Band gap, effective electron mass and effective hole mass, computed for single layers

For 6 single layers, this entry gives band gap, effective electron mass and effective hole mass as obtained from r2SCAN calculations in GPAW. Structural relaxation preceded these calculations and was done with rev-vdW-DF2.

| crystal | band gap (eV) | electron mass (mₑ) | hole mass (mₑ) |
|---|---|---|---|
| LiSbO2 | 2.3 | 0.336 | 0.726 |
| WS2 | 2.0 | 0.315 | 0.411 |
| W2TeSe3 | 1.6 | 0.487 | 0.462 |
| Sn4SeS3 | 1.2 | 0.204 | 0.230 |
| Pb2TeSe | 1.1 | 0.166 | 0.141 |
| ScGe2SbSe5 | 0.9 | 0.294 | 0.374 |

The band gap ranges from 0.9 eV for ScGe2SbSe5 to 2.3 eV for LiSbO2. The band gap and the effective hole mass mostly rise together in this table. WS2 runs against this tendency: its band gap of 2.0 eV is larger than that of W2TeSe3 (1.6 eV), yet its effective hole mass, 0.411 mₑ, is smaller than the 0.462 mₑ of W2TeSe3.